In this exercise we look at 17 crystals that contain zirconium. Their density and minimum optical phonon frequency were calculated with SevenNet-0, using SevenNet, and are listed in the table.

| crystal | structure | density (g/cm³) | min. optical phonon at Γ (cm⁻¹) |
|---|---|---|---|
| ZrHf3N4 | Imm2 | 12.0 | 103.6 |
| Zr3Au | Pm-3n | 9.2 | 64.8 |
| ZrIrP2 | P4/nmm | 8.9 | 47.1 |
| Zr2TaWSi4 | Pm | 8.4 | 85.4 |
| ZrMoN2 | P-3m1 | 8.1 | 96.4 |
| ZrFe2 | cubic Laves | 7.7 | 136.1 |
| ZrHfCd2O6 | I4/m | 7.4 | -206.9 |
| ZrTiInN | P-6m2 | 6.9 | 50.9 |
| Zr6ZnCu | Pm-3 | 6.8 | 38.2 |
| ZrTaSi4 | Amm2 | 6.7 | 89.9 |
| LaZrNO2 | Pmma | 6.2 | -226.9 |
| BaSrZr2O6 | Fm-3m | 5.5 | -131.2 |
| Zr3Si3N8 | R-3m | 5.0 | 139.3 |
| ZrTiSi2 | Pmc2_1 | 4.9 | 111.9 |
| ZrTiGe2O6 | P4/mmm | 4.8 | -302.8 |
| KScZr2O6 | Pmm2 | 4.1 | 69.7 |
| ZrS2 | Fd-3m | 3.6 | 49.4 |

Of all the crystals listed, ZrHf3N4 has the highest density (12.0 g/cm³) and ZrS2 the lowest (3.6 g/cm³). For these crystals, the minimum optical phonon frequency does not follow the density in any clear way. Negative entries in this phonon table are how imaginary frequencies are listed. When one appears, the structure is not stable in the form given.